Below are 9 crystals of space group Cmcm with their minimum direct gaps, as calculated in CP2K 2026.2 with PBE. The crystal structures had been relaxed with PBEsol before these calculations. The mean atomic mass is simply derived from the formula, so it does not depend on the calculations.

| crystal | minimum direct gap (eV) | mean atomic mass (u) |
|---|---|---|
| KH2ClO | 5.258 | 18.5 |
| NaH2ClO | 5.227 | 15.3 |
| TaAgO3 | 1.857 | 67.4 |
| SrCaTi2O6 | 2.110 | 31.9 |
| TaVO5 | 1.034 | 44.6 |
| PbBiClO2 | 2.014 | 96.7 |
| AgBF4 | 3.250 | 32.4 |
| KY2CuS4 | 1.013 | 51.1 |
| SrZnTeO | 0.645 | 74.1 |

There is a rough trend that the minimum direct gap is smaller where the mean atomic mass is higher. The trend breaks for PbBiClO2 and KY2CuS4. PbBiClO2 has a mean atomic mass of 96.7 u and KY2CuS4 one of 51.1 u, yet the minimum direct gap is 2.014 eV for PbBiClO2 and 1.013 eV for KY2CuS4, so larger for PbBiClO2. Averaged over the 3 crystals that contain chlorine, the minimum direct gap is 4.166 eV. For the rest it is 1.651 eV.